**Volume per atom and density of crystals that contain sulfur**

The table holds 18 crystals that contain sulfur with their volume per atom and density, all calculated with PBE using the unnamed code.

| crystal | structure | volume per atom (Å³) | density (g/cm³) |
|---|---|---|---|
| SrLiSbS3 | P2_1/c | 25.008 | 3.458 |
| Ca2CdHgS4 | P3m1 | 28.862 | 3.750 |
| AlGaCu2S4 | I-4 | 18.972 | 3.852 |
| LiCuS | P4/nmm | 14.656 | 3.873 |
| V4SeS7 | R3m | 18.066 | 3.885 |
| Al3GaIn4S12 | R3 | 20.143 | 4.100 |
| SnS2 | Fd-3m | 24.471 | 4.136 |
| Zn3TeS2 | I-4m2 | 23.047 | 4.657 |
| Ge4SnTe2S3 | I4mm | 25.728 | 4.909 |
| Cd5Se4S | Imm2 | 28.948 | 5.220 |
| NiS | rock salt | 13.245 | 5.689 |
| CdHgS2 | R3m | 26.444 | 5.920 |
| Zn2PbSe2S | P-3m1 | 21.532 | 6.786 |
| CdPbS2 | I4/mcm | 23.206 | 6.864 |
| SnPb4S5 | I4/mmm | 26.691 | 6.892 |
| TaSnS2 | P6_3/mmc | 21.303 | 7.089 |
| ReMoTe2S2 | Imm2 | 22.409 | 7.428 |
| LuHS | P4/nmm | 14.465 | 7.960 |

Of all rows, LuHS shows the highest density, at 7.960 g/cm³. The lowest density belongs to SrLiSbS3, at 3.458 g/cm³. I find no clear relation between the volume per atom and the density in this table. Reminder for myself: mean atomic mass (u) divided by volume per atom (Å³), times 1.6605, is the density in g/cm³. Similar volume per atom, different density: LiCuS has 14.656 Å³ and 3.873 g/cm³, LuHS has 14.465 Å³ and 7.960 g/cm³.

I expect the PBE volumes to be slightly too large and the densities slightly too low.